## Point defects in crystals that contain boron compared by change in volume per atom, density of states near the Fermi level and distance to the site's neighbours

Calculated values of change in volume per atom, density of states near the Fermi level and distance to the site's neighbours for 17 point defects in crystals that contain boron follow. All runs used PBEsol in VASP.

| crystal | crystal structure | defect | change in volume (%) | DOS within 0.4 eV of the Fermi level (states/eV per atom) | mean distance to neighbours (Å) |
|---|---|---|---|---|---|
| OsB2 | Pmmn | Mo-doped, cell of 24 atoms | -0.01 | 0.197 | 2.2257 |
| Mo5B6 | Cmmm | 20% V | -2.33 | 0.411 | 2.2842 |
| W2B | I4/mcm | 12.5% C | -0.43 | 0.550 | 2.3847 |
| Cr2AlB2 | Cmmm | 25% V | 2.20 | 0.669 | 2.1826 |
| AlMoB | Cmcm | 25% Ga | -0.11 | 0.229 | 2.3317 |
| Fe2B | I4/mcm | Co-doped, cell of 24 atoms | -0.20 | 0.870 | 2.4506 |
| SrHfB2C2 | P-3m1 | O-doped, cell of 24 atoms | 4.62 | 0.220 | 1.9903 |
| WB2 | P6_3/mmc | 12.5% O | 4.91 | 0.336 | 1.9434 |
| AlBSb2 | P3m1 | Te-doped, cell of 36 atoms | 0.90 | 0.173 | 2.5744 |
| B7P2N5 | R3m | 3.57% Si | 0.53 | 0.100 | 1.7776 |
| MgSi2B2 | Pnnm | 12.5% N | -4.72 | 0.299 | 1.5533 |
| Co23B6 | Fm-3m | Ni-doped, cell of 29 atoms | 0.07 | 1.127 | 2.3076 |
| MnB2 | P6/mmm | Ag-doped, cell of 24 atoms | 5.05 | 0.365 | 2.3545 |
| Cr3MoB4 | Amm2 | 16.7% W | 3.25 | 0.607 | 2.2770 |
| V5SiB2 | I4/mcm | 12.5% Cl | 1.26 | 0.427 | 2.3026 |
| MoB2 | P6/mmm | C-doped, cell of 24 atoms | 0.18 | 0.460 | 1.6359 |
| FeB | Cmcm | 8.33% Cr | 0.99 | 0.739 | 2.1381 |

The change in volume per atom is largest for Ag-doped MnB2 (5.05 %) and smallest for MgSi2B2 with 12.5% N (-4.72 %). No clear trend links change in volume per atom and distance to the site's neighbours across these crystals.